Density of states near the Fermi level, mean nearest-neighbour distance, degree of spin polarisation near the Fermi level and net spin moment per atom for crystals of space group Fm-3m

Below you will find 9 crystals of space group Fm-3m, each with its density of states near the Fermi level, mean nearest-neighbour distance, degree of spin polarisation near the Fermi level and net spin moment per atom. These numbers were calculated, not measured: the method is PBEsol, and the program is GPAW 26.7.0.

```
crystal    DOS within 0.2 eV of the Fermi level (states/eV per atom)  mean nearest-neighbour distance (Å)  degree of spin polarisation (%)  net moment per atom (μB)
Ba2CaOsO6                                                        0.5                                2.151                               62                       0.2
ZrRuPb2O6                                                        0.3                                2.144                               74                       0.2
HfRuPb2O6                                                        0.3                                2.144                               77                       0.2
Rb2MoCl6                                                         0.6                                2.619                              100                       0.2
Ba2CoMoO6                                                        0.4                                2.127                               99                       0.3
Ti3Ga                                                            1.2                                2.739                                1                       0.3
Ru3Si                                                            1.3                                2.581                                8                       0.4
CoNi7                                                            1.5                                2.452                               80                       0.7
AlCo3                                                            1.2                                2.431                               64                       1.0
```

The 4 crystals that contain oxygen have a mean density of states near the Fermi level of 0.4 states/eV per atom. For the others, the mean is 1.2 states/eV per atom. As a general tendency, the density of states near the Fermi level is higher where the net spin moment per atom is larger. Here is one case that does not fit: the net spin moment per atom is 0.3 μB for Ba2CoMoO6 and 0.2 μB for Rb2MoCl6, while the density of states near the Fermi level is 0.4 states/eV per atom for Ba2CoMoO6 and 0.6 states/eV per atom for Rb2MoCl6, so Ba2CoMoO6 has the lower density of states near the Fermi level of the two.